Shear modulus, Debye temperature and band gap computed for a set of crystals of space group C2/m

We calculated the shear modulus, Debye temperature and band gap of 12 crystals of space group C2/m with PBEsol. The runs were done in VASP 6.6.1. The table below collects the results.

```
crystal,shear modulus (GPa),elastic Debye temperature (K),band gap (eV)
Y2Hf2O7,30.39,297.2,4.3
Sc2AlIn3N6,114.99,613.1,1.7
ScAl2Ag3O6,54.70,440.4,1.7
AlGa2Cu3O6,68.09,515.3,1.3
Ba3SrLi4P4,32.35,334.4,0.9
CdPbS2,28.81,238.3,0.5
Y2ScAlN4,114.66,672.6,0.2
Mg3Bi2,15.60,179.4,0.0
Al5Cu,35.37,422.1,0.0
TaAs2,104.04,400.5,0.0
Ag2Pt3,59.91,251.5,0.0
Ti5VC6,200.83,961.1,0.0
```

In most cases, the crystals with a higher shear modulus also have a higher Debye temperature. The trend does not hold for TaAs2 and ScAl2Ag3O6. TaAs2 has a shear modulus of 104.04 GPa, which is higher than the 54.70 GPa of ScAl2Ag3O6. Its Debye temperature of 400.5 K is still lower than the 440.4 K of ScAl2Ag3O6. The trend likewise fails for Ag2Pt3 and Ba3SrLi4P4. With 59.91 GPa against 32.35 GPa, Ag2Pt3 has the higher shear modulus. The Debye temperature of Ag2Pt3 (251.5 K) is still lower than that of Ba3SrLi4P4 (334.4 K).